Calculated volume per atom and elastic constant C11 of crystals of space group P6_3/mmc

Scope: 9 crystals of space group P6_3/mmc. Quantities: volume per atom and elastic constant C11. Method: PET-OMAD-S, run in UPET.

```
crystal	volume per atom (Å³)	C11 (GPa)
Na3As	24.9	45.87
Rb3As	41.8	18.23
MgAlAu2	17.6	175.85
Ba3AgN	33.7	43.96
K3As	36.5	23.63
MgTlCl3	24.8	40.14
SrAl2P2	22.3	127.96
AlCN2	8.9	266.18
KAuTe	30.8	92.14
```

Crystals with a larger volume per atom mostly have a lower elastic constant C11. One exception is KAuTe against MgTlCl3: KAuTe has the larger volume per atom (30.8 Å³ against 24.8 Å³), yet its elastic constant C11 is higher (92.14 GPa against 40.14 GPa). The elastic constant C11 decreases steadily down the group in the series Na3As 45.87 GPa, K3As 23.63 GPa, Rb3As 18.23 GPa. Averaged over the 3 crystals that contain aluminium, the elastic constant C11 is 190.00 GPa. Over the remaining crystals it is 43.99 GPa. The extremes of elastic constant C11 are 266.18 GPa for AlCN2 and 18.23 GPa for Rb3As.